For 11 crystals of space group P4/nmm, I calculated the formation energy, mean nearest-neighbour distance and net spin moment per atom with PBEsol as implemented in VASP 6.6.1. The results are collected in the following table. The mean atomic mass in the table is not a result of the calculations but follows directly from the chemical formula.

```
crystal     formation energy (eV/atom)  mean nearest-neighbour distance (Å)  mean atomic mass (u)  net moment per atom (μB)
LiNdSO                          -2.408                                2.347                  49.8                      0.75
Mn2Ni                           -0.006                                2.426                  56.2                      0.30
CeMnSbO                         -1.612                                2.442                  83.2                      0.60
Mn2Al2SiGe                      -0.299                                2.465                  44.1                      0.55
MnZnAs                           0.107                                2.502                  65.1                      0.00
NdInSO                          -1.872                                2.623                  76.8                      0.70
MnZnSb2                          0.205                                2.734                  91.0                      0.00
EuPd2Sn2                        -0.771                                2.786                 120.4                      1.38
LiMnSb2                         -0.075                                2.812                  76.3                      0.00
GdAuSb2                         -0.733                                2.985                 149.4                      1.72
CeAgSb2                         -0.666                                2.993                 122.9                      0.13
```

The smallest mean nearest-neighbour distance in this set is that of LiNdSO (2.347 Å), and the largest is that of CeAgSb2 (2.993 Å). Crystals with a higher mean atomic mass tend to have a larger mean nearest-neighbour distance as well, although the trend is not without exceptions. For Mn2Ni and Mn2Al2SiGe, the trend is reversed: Mn2Ni has the higher mean atomic mass of the two (56.2 u and 44.1 u), but the mean nearest-neighbour distance of Mn2Ni (2.426 Å) is smaller than that of Mn2Al2SiGe (2.465 Å).